Density of states near the Fermi level and work function for films with (10-10) faces

I calculated the density of states near the Fermi level and work function of 7 films with (10-10) faces with RPBE, using SIESTA, and put the results in the table below. The crystal structures come from a prior PBEsol relaxation.

```
crystal            crystal structure                    film  DOS within 0.2 eV of the Fermi level (states/eV per atom)  work function (eV)
NaLi6Sc(10-10)                  R-3m                   5.8 Å                                                        0.9                 2.1
Li5Mg(10-10)                   P-62m                  18.3 Å                                                        0.5                 2.3
HfTiN2(10-10)                  P-3m1                   7.9 Å                                                        0.4                 3.5
CoCuSn2(10-10)                 P-3m1                  10.3 Å                                                        0.7                 3.9
Ta2NbN3(10-10)                     –  14 Å, N at the surface                                                        0.4                 4.3
Ta6Nb3C2N7(10-10)                  –  14 Å, C at the surface                                                        0.3                 4.3
Ta6Nb3P2N7(10-10)                  –  14 Å, P at the surface                                                        0.3                 4.8
```

In general, the density of states near the Fermi level goes down as the work function goes up. Where the work function is larger, the density of states near the Fermi level tends to be lower. One case that doesn't fit is CoCuSn2(10-10) compared with Li5Mg(10-10). The work function of CoCuSn2(10-10) is 3.9 eV and that of Li5Mg(10-10) is 2.3 eV, but the density of states near the Fermi level of CoCuSn2(10-10) (0.7 states/eV per atom) is higher than the 0.5 states/eV per atom of Li5Mg(10-10). Averaged over the 4 crystals that contain nitrogen, the density of states near the Fermi level is 0.3 states/eV per atom. For the rest it is 0.7 states/eV per atom.